Below are 7 crystals that contain tantalum with their minimum direct gap, volume per atom and formation energy. I computed every value in VASP 6.6.1 at the PBE level.

```
crystal	structure	minimum direct gap (eV)	volume per atom (Å³)	formation energy (eV/atom)
LaScTa2O8	P2	4.035	13.14	-3.1881
Sr2TaAlO6	Fm-3m	3.598	12.14	-3.0819
Ta2O5	C2/c	3.236	12.41	-2.8456
TaNb2VO10	P1	1.621	13.80	-2.6132
TaSn2BiO6	R-3	1.968	15.27	-1.7135
ScTaPb2S6	Fm-3m	0.195	23.61	-0.7841
TaNbAu2S6	Pmc2_1	0.192	22.20	-0.5674
```

As a rule, the formation energy is higher where the volume per atom is larger, though not in every case. LaScTa2O8 has a larger volume per atom than Sr2TaAlO6 (13.14 Å³ against 12.14 Å³), yet its formation energy is lower (−3.1881 eV/atom against −3.0819 eV/atom). In this table ScTaPb2S6 reaches the largest volume per atom, 23.61 Å³, while Sr2TaAlO6 has the smallest volume per atom, 12.14 Å³.

These results do not establish that all of the crystals can be produced. Some of them have so far only been described on paper.